Minimum direct gap and surface energy computed for films with (100) faces that contain phosphorus

For 11 films with (100) faces that contain phosphorus, the minimum direct gap and surface energy were calculated with PBEsol in VASP and collected in the table below.

```
crystal          crystal structure    film  minimum direct gap (eV)  surface energy (J/m²)
Al5AsP4(100)                   I-4  17.4 Å                     0.99                   1.52
Al5As2P3(100)                 Imm2   5.9 Å                     0.49                   0.97
AlGa2P2N(100)                 Imm2   3.6 Å                     1.04                   0.77
Ca4P2O(100)                 I4/mmm   4.5 Å                     1.13                   0.75
Al2InP3(100)                 I-4m2   4.0 Å                     1.98                   0.72
In3AsP2(100)                 I-4m2   8.4 Å                     1.08                   0.62
In5As2P3(100)                I-4m2   8.4 Å                     1.05                   0.61
In5SbAs2P2(100)              I-4m2   8.6 Å                     0.68                   0.54
Li3PS4(100)                  I-42m   8.3 Å                     2.07                   0.52
Ga3Bi2P(100)                  Imm2   4.2 Å                     1.25                   0.39
LiZnPS4(100)                   I-4   5.7 Å                     2.80                   0.30
```

- LiZnPS4(100) showed the largest minimum direct gap in the table (2.80 eV), while the smallest minimum direct gap, 0.49 eV, was found for Al5As2P3(100).
- A higher surface energy mostly went together with a smaller minimum direct gap.
- An exception was Ca4P2O(100): its surface energy of 0.75 J/m² was higher than the 0.54 J/m² of In5SbAs2P2(100), yet its minimum direct gap, 1.13 eV, was larger than that of In5SbAs2P2(100), 0.68 eV.
- Averaged over the 5 crystals that contain arsenic, the minimum direct gap was 0.86 eV, and over the rest 1.71 eV.